## Films with (100) faces that contain bromine: ionisation energy, minimum direct gap and mean nearest-neighbour distance

The table below lists the ionisation energy, minimum direct gap and mean nearest-neighbour distance of 10 films with (100) faces that contain bromine, all calculated with PBEsol in GPAW 26.7.0.

\begin{tabular}{lrrrrr}
\hline
crystal & crystal structure & film & ionisation energy (eV) & minimum direct gap (eV) & mean nearest-neighbour distance (Å) \\
\hline
SrBrF(100) & P4/nmm & 4.2 Å & 7.062 & 4.819 & 2.624 \\
K5Br2Cl3(100) & Immm & 4.5 Å & 5.945 & 4.433 & 2.978 \\
Cs5Br4Cl(100) & I4/m & 16.9 Å & 5.465 & 4.081 & 3.473 \\
PbBrF(100) & P4/nmm & 4.1 Å & 6.842 & 3.485 & 2.505 \\
Cs3I2Br(100) & Cmmm & 9.4 Å & 4.774 & 3.284 & 3.762 \\
PbBr2(100) & rutile & 10.6 Å & 6.503 & 2.632 & 2.917 \\
Cd3Br4F2(100) & I4/mmm & 7.9 Å & 7.129 & 2.322 & 2.412 \\
LiAg2Br3(100) & Cmmm & 8.4 Å & 5.042 & 1.741 & 2.757 \\
LiAlBr4(100) & Cmmm & 12.6 Å & 6.175 & 0.548 & 2.459 \\
CsAuBr3(100) & I4/mmm & 3.8 Å & 5.710 & 0.514 & 2.681 \\
\hline
\end{tabular}

- The mean nearest-neighbour distance is largest for Cs3I2Br(100) (3.762 Å) and smallest for Cd3Br4F2(100) (2.412 Å).
- As a rough guide, the crystals whose ionisation energy is higher are mostly the ones whose mean nearest-neighbour distance is smaller.
- Compare SrBrF(100) with LiAlBr4(100): the ionisation energy is 7.062 eV for SrBrF(100) and 6.175 eV for LiAlBr4(100), so SrBrF(100) has the higher ionisation energy. Even so, its mean nearest-neighbour distance of 2.624 Å is larger than the 2.459 Å of LiAlBr4(100).